**Minimum direct gaps for crystals that contain silicon**

Calculated values (r2SCAN, VASP 6.6.1) of the minimum direct gaps are listed for 15 crystals that contain silicon. The crystal structures were relaxed beforehand with PBE. The mean atomic mass is not a calculated result. It follows from the formula.

| crystal | structure | mean atomic mass (u) | minimum direct gap (eV) |
|---|---|---|---|
| Si4Ge3Sn | Cm | 56 | 0.4 |
| Si3Ge5 | Cm | 56 | 0.5 |
| SiGe | R-3m | 50 | 1.1 |
| SiGe | I-4m2 | 50 | 0.8 |
| SiGe2Sn3C6 | Cm | 50 | 1.8 |
| HfSiO4 | I4_1/amd | 45 | 6.1 |
| ZrHfSi2O8 | P2 | 38 | 4.6 |
| Zr2SiGeO8 | Cmmm | 34 | 1.8 |
| K2Sr2Si2O7 | P-3 | 32 | 3.7 |
| Si2SnO6 | C222 | 30 | 3.8 |
| Mg4Si2GeSnN8 | P1 | 29 | 3.3 |
| SiGeO4 | P2_12_12 | 27 | 3.6 |
| TiSiO4 | P2 | 23 | 4.3 |
| MgSiO3 | R32 | 20 | 5.9 |
| SiO2 | I4/mmm | 20 | 5.9 |

Crystals with a larger minimum direct gap mostly have a lower mean atomic mass. An exception: the minimum direct gap of HfSiO4 is larger than that of SiGeO4 (6.1 eV against 3.6 eV), but its mean atomic mass is higher (45 u against 27 u). Another exception follows from the values. Minimum direct gap: ZrHfSi2O8 4.6 eV, Mg4Si2GeSnN8 3.3 eV. Mean atomic mass: ZrHfSi2O8 38 u, Mg4Si2GeSnN8 29 u. Thus ZrHfSi2O8 has the larger minimum direct gap of the two, while its mean atomic mass is higher. The minimum direct gap is largest for HfSiO4 (6.1 eV) and smallest for Si4Ge3Sn (0.4 eV).